Calculations with r2SCAN+D3(BJ) in VASP supplied the maximum gap near the Fermi level, distance to the site's neighbours and substitution energy shown for the 10 point defects in crystals that contain sulfur in this table.

```
crystal     crystal structure                      defect  max. gap near the Fermi level (eV)  mean distance to neighbours (Å)  substitution energy (eV)
GeSeS                    P3m1  Sb-doped, cell of 27 atoms                                0.30                             2.60                     0.177
Mo2TeSeS2                P3m1   P-doped, cell of 24 atoms                                0.34                             2.44                     1.115
PtSnSe2S2                P3m1  Al-doped, cell of 24 atoms                                0.55                             2.51                    −0.915
MoS2                 P6_3/mmc  Cr-doped, cell of 24 atoms                                0.65                             2.32                     1.228
WMoS4                     R3m   P-doped, cell of 24 atoms                                0.65                             2.40                     1.827
Hf2SeS3                  P3m1  In-doped, cell of 24 atoms                                0.94                             2.61                     4.799
ZrHf2Se4S2                 Cm   N-doped, cell of 27 atoms                                1.14                             2.05                     0.929
HfSeS                  P2_1/m  Cl-doped, cell of 24 atoms                                1.14                             2.68                     0.092
SbSI                     Pnma  Se-doped, cell of 24 atoms                                1.41                             2.76                     1.638
GeS2                 P4_2/nmc  Si-doped, cell of 24 atoms                                1.58                             2.15                    −0.970
```

Of the crystals in the table, Si-doped GeS2 has the largest maximum gap near the Fermi level, at 1.58 eV, and Sb-doped GeSeS has the smallest, at 0.30 eV. Across these crystals, knowing the maximum gap near the Fermi level says little about the substitution energy. Separating out the 3 crystals that contain molybdenum gives a mean maximum gap near the Fermi level of 0.55 eV for that group and 1.01 eV for the remainder. All defects are treated as neutral, with energies given for atoms exchanged with the pure elements.